**Table of density of states near the Fermi level, change in volume per atom and distance to the site's neighbours: point defects in crystals that contain carbon**

For 7 point defects in crystals that contain carbon I calculated the density of states near the Fermi level, change in volume per atom and distance to the site's neighbours with r2SCAN, using VASP 6.6.1. The results are in the table.

| crystal | crystal structure | defect | DOS within 0.4 eV of the Fermi level (states/eV per atom) | change in volume (%) | mean distance to neighbours (Å) |
|---|---|---|---|---|---|
| V2AlC | P6_3/mmc | P-doped, cell of 32 atoms | 0.589 | 3.187 | 2.174 |
| Nb2CN | Imm2 | 12.5% S | 0.468 | 2.692 | 2.385 |
| Hf2Ta3C5 | I4/mmm | 20% O | 0.381 | 0.243 | 2.300 |
| TaNbC2 | P-3m1 | 12.5% Sb | 0.327 | 1.125 | 2.204 |
| HfTa2C3 | I4/mmm | 20% Zr | 0.279 | 0.309 | 2.288 |
| Hf2Ta2NbC5 | R-3m | 20% B | 0.256 | 1.675 | 2.282 |
| Zr3CN2 | P-6m2 | 5.56% Mo | 0.248 | -1.129 | 2.256 |

On the whole, the change in volume per atom is larger where the density of states near the Fermi level is higher. An exception is Hf2Ta3C5 with 20% O: its density of states near the Fermi level is higher than that of Hf2Ta2NbC5 with 20% B (0.381 states/eV per atom against 0.256 states/eV per atom), yet its change in volume per atom is smaller (0.243 % against 1.675 %). Of all entries, P-doped V2AlC comes out with the largest change in volume per atom (3.187 %). The smallest change in volume per atom is that of Zr3CN2 with 5.56% Mo, at -1.129 %.